For 8 crystals of two elements, the volume per atom and density were calculated with PBE+D3(BJ)+SOC using SIESTA 5.4.2. The results are tabulated below.

```
crystal    structure  volume per atom (Å³)  density (g/cm³)
CaF2        fluorite                 13.59             3.18
AlN      zinc blende                 10.50             3.24
CsI        rock salt                 56.96             3.79
SrF2        fluorite                 16.20             4.29
BaF2        fluorite                 19.54             4.97
BeTe     zinc blende                 22.09             5.13
GaN      zinc blende                 11.64             5.97
InN      zinc blende                 16.11             6.64
```

- The highest density in the table belonged to InN (6.64 g/cm³), the lowest to CaF2 (3.18 g/cm³).
- Across the entries, the volume per atom and the density varied without a clear pattern between them.
- For each crystal, the mean atomic mass in u was divided by the volume per atom in Å³, and the quotient was multiplied by 1.6605 to express density in g/cm³.
- The series CaF2 3.18 g/cm³, SrF2 4.29 g/cm³, BaF2 4.97 g/cm³ differed in one element only, taken down a group, and the density grew at each step.